This table reports calculated maximum shift of a host atom, defect formation energy and outward shift of the neighbours for 13 arsenic vacancies in crystals that contain arsenic. The calculations used MACE-MPA-0 in MACE.

| crystal | crystal structure | defect | max. shift of a host atom (Å) | defect formation energy (eV) | mean outward shift of neighbours (Å) |
|---|---|---|---|---|---|
| Ga4SbAs3 | R3m | As vacancy (site 1 of 3), cell of 31 atoms | 1.8 | 1.92 | −0.6 |
| Cu6As2P3Br3 | R3 | As vacancy (site 1 of 2), cell of 27 atoms | 2.0 | −0.30 | −0.5 |
| Al3In3SbAs5 | Cm | As vacancy (next to 2 Al and 2 In), cell of 35 atoms | 0.7 | 2.35 | −0.4 |
| Al5GaInAs7 | Cm | As vacancy (site 3 of 7), cell of 27 atoms | 0.6 | 2.27 | −0.4 |
| AlGa2As3 | P3m1 | As vacancy (next to 4 Ga), cell of 23 atoms | 0.6 | 2.78 | −0.4 |
| Al2AsP | Cm | As vacancy (site 3 of 3), cell of 47 atoms | 0.4 | 3.34 | −0.4 |
| Al3Ga3SbAs5 | Cm | As vacancy (site 2 of 5), cell of 23 atoms | 0.8 | 3.05 | −0.3 |
| Al3As2P | Imm2 | As vacancy, cell of 29 atoms | 0.4 | 3.44 | −0.3 |
| Mg2AsBr | R3m | As vacancy, cell of 27 atoms | 1.3 | 1.93 | −0.2 |
| Al2GaB2As5 | Imm2 | As vacancy (next to 2 B and 2 Ga), cell of 49 atoms | 0.6 | 2.02 | −0.1 |
| Pd2As | P-62m | As vacancy (site 2 of 2), cell of 26 atoms | 0.2 | 1.08 | −0.1 |
| Al3AsN2 | Imm2 | As vacancy, cell of 29 atoms | 0.3 | 1.93 | −0.1 |
| TaAs2 | C2/m | As vacancy (6-fold site), −0.8% biaxial strain in the (010) plane, cell of 35 atoms | 0.1 | 1.99 | 0.0 |

With 2.0 Å, the As vacancy in Cu6As2P3Br3 shows the largest maximum shift of a host atom of the crystals listed, whereas the As vacancy in TaAs2 shows the smallest maximum shift of a host atom, 0.1 Å. The data show a tendency for the outward shift of the neighbours to be smaller in crystals whose maximum shift of a host atom is larger. The As vacancy in Mg2AsBr and the As vacancy in Al2AsP run counter to this trend. The maximum shift of a host atom is 1.3 Å for the As vacancy in Mg2AsBr and 0.4 Å for the As vacancy in Al2AsP, whereas the outward shift of the neighbours is −0.2 Å and −0.4 Å, so that the outward shift of the neighbours of the As vacancy in Mg2AsBr is larger despite its larger maximum shift of a host atom. For the 8 crystals that contain aluminium, the maximum shift of a host atom averages 0.6 Å. The other crystals average 1.1 Å.

Only neutral defects are treated, and their energies are referenced to the pure elements, with which atoms are exchanged.